### Films with (001) faces: calculated work function, density of states near the Fermi level and mean nearest-neighbour distance

The following table summarises calculated work function, density of states near the Fermi level and mean nearest-neighbour distance for 8 films with (001) faces, obtained with optB88-vdW in CP2K 2026.2.

```
crystal	crystal structure	film	work function (eV)	DOS within 0.2 eV of the Fermi level (states/eV per atom)	mean nearest-neighbour distance (Å)
Ni3PdSi4(001)	–	11 Å, Pd at the surface	4.863	0.34	2.29
HfNi3Si4(001)	–	11 Å, Hf at the surface	4.568	0.36	2.34
CoNi3Si4(001)	–	11 Å, Co at the surface	4.772	0.38	2.28
NiSi(001)	–	11 Å, Ni at the surface	4.830	0.39	2.28
PdSi(001)	Pnma	9.1 Å	4.735	0.48	2.44
KVSe2(001)	C2/c	10.4 Å	4.149	0.75	2.57
HfNi(001)	–	8 Å, Hf at the surface	4.262	0.84	2.57
HfTiNi2(001)	–	8 Å, Ti at the surface	4.270	1.07	2.48
```

Among all entries, the highest density of states near the Fermi level is found for HfTiNi2(001) and the lowest density of states near the Fermi level for Ni3PdSi4(001), with values of 1.07 states/eV per atom and 0.34 states/eV per atom respectively. In these crystals, a higher density of states near the Fermi level generally goes along with a smaller work function.

A counterexample is provided by NiSi(001), whose density of states near the Fermi level of 0.39 states/eV per atom is higher than the 0.36 states/eV per atom of HfNi3Si4(001), while its work function of 4.830 eV is larger than that of HfNi3Si4(001), which is 4.568 eV. Averaged over the 5 crystals that contain silicon, the density of states near the Fermi level is 0.39 states/eV per atom, compared with 0.89 states/eV per atom for the others.